### Calculated maximum gap near the Fermi level and distance to the site's neighbours for antimony-doped crystals

We calculated the maximum gap near the Fermi level and distance to the site's neighbours of 11 antimony-doped crystals with PBEsol in GPAW 26.7.0. The table gives the values.

| crystal | crystal structure | defect | max. gap near the Fermi level (eV) | mean distance to neighbours (Å) |
|---|---|---|---|---|
| C | diamond | Sb-doped, cell of 32 atoms | 3.37 | 1.92 |
| P | – | Sb-doped, sheet, cell of 32 atoms | 1.67 | 2.54 |
| SiC | zinc blende | Sb-doped, cell of 32 atoms | 1.26 | 2.07 |
| Al4As3P | Amm2 | Sb-doped, cell of 32 atoms | 1.11 | 2.59 |
| CaH2 | Pnma | Sb-doped, cell of 24 atoms | 1.05 | 2.48 |
| Ge3N4 | I-43d | Sb-doped, cell of 28 atoms | 1.01 | 2.06 |
| SiGeSnN4 | Cm | Sb-doped, cell of 28 atoms | 0.97 | 2.09 |
| Cs2AgBiBr6 | Fm-3m | Sb-doped, cell of 40 atoms | 0.81 | 2.79 |
| PbTe | rock salt | Sb-doped, cell of 32 atoms | 0.39 | 3.14 |
| GaAs | zinc blende | Sb-doped, cell of 32 atoms | 0.30 | 2.60 |
| Zn2CdTeS2 | P3m1 | Sb-doped, cell of 36 atoms | 0.27 | 2.62 |

Of the crystals in the table, Sb-doped C had the largest maximum gap near the Fermi level, at 3.37 eV, and Sb-doped Zn2CdTeS2 the smallest maximum gap near the Fermi level, at 0.27 eV. Crystals with a larger distance to the site's neighbours mostly had a smaller maximum gap near the Fermi level.

The tendency did not hold for Sb-doped P and Sb-doped Ge3N4. Although the distance to the site's neighbours of Sb-doped P was larger (2.54 Å, compared with 2.06 Å), its maximum gap near the Fermi level came out larger (1.67 eV, compared with 1.01 eV). The tendency was also broken by Sb-doped Al4As3P and Sb-doped SiGeSnN4. At 2.59 Å, the distance to the site's neighbours of Sb-doped Al4As3P was larger than the 2.09 Å of Sb-doped SiGeSnN4, but the maximum gap near the Fermi level of Sb-doped Al4As3P, at 1.11 eV, was larger than the 0.97 eV found for Sb-doped SiGeSnN4.